The following table gathers calculated work function, density of states near the Fermi level and surface energy for 11 films that contain tungsten. The calculations were performed in Quantum ESPRESSO at the PBE level.

| crystal | crystal structure | film | work function (eV) | DOS within 0.2 eV of the Fermi level (states/eV per atom) | surface energy (J/m²) |
|---|---|---|---|---|---|
| NbW6(110) | C2/m | 4.4 Å | 4.521 | 1.06 | 3.3 |
| ReWB(110) | Fmmm | 6.1 Å | 4.413 | 0.84 | 3.2 |
| TaW(110) | CsCl type | 11.5 Å | 4.751 | 0.80 | 2.9 |
| NbW(010) | Cmmm | 18.2 Å | 4.611 | 0.77 | 2.6 |
| W2B(101) | I4/mcm | 5.4 Å | 4.285 | 0.74 | 3.3 |
| WSi2(001) | I4/mmm | 7.9 Å | 4.542 | 0.62 | 2.4 |
| NbWSi4(010) | Cmmm | 8.0 Å | 4.317 | 0.43 | 2.1 |
| TiWO4(100) | Cmmm | 6.7 Å | 4.612 | 0.42 | 0.6 |
| Ta4WC5(100) | I4/m | 14.1 Å | 3.863 | 0.35 | 1.9 |
| WP2(010) | Cmc2_1 | 16.8 Å | 4.939 | 0.33 | 1.4 |
| TaW2CN2(010) | Amm2 | 17.6 Å | 4.600 | 0.32 | 2.4 |

In most cases, the crystal with the higher surface energy of a given pair is also the one with the higher density of states near the Fermi level. Compare TaW2CN2(010) with TiWO4(100): the surface energy is higher for TaW2CN2(010) (2.4 J/m², against 0.6 J/m²), whereas the density of states near the Fermi level is lower (0.32 states/eV per atom, against 0.42 states/eV per atom).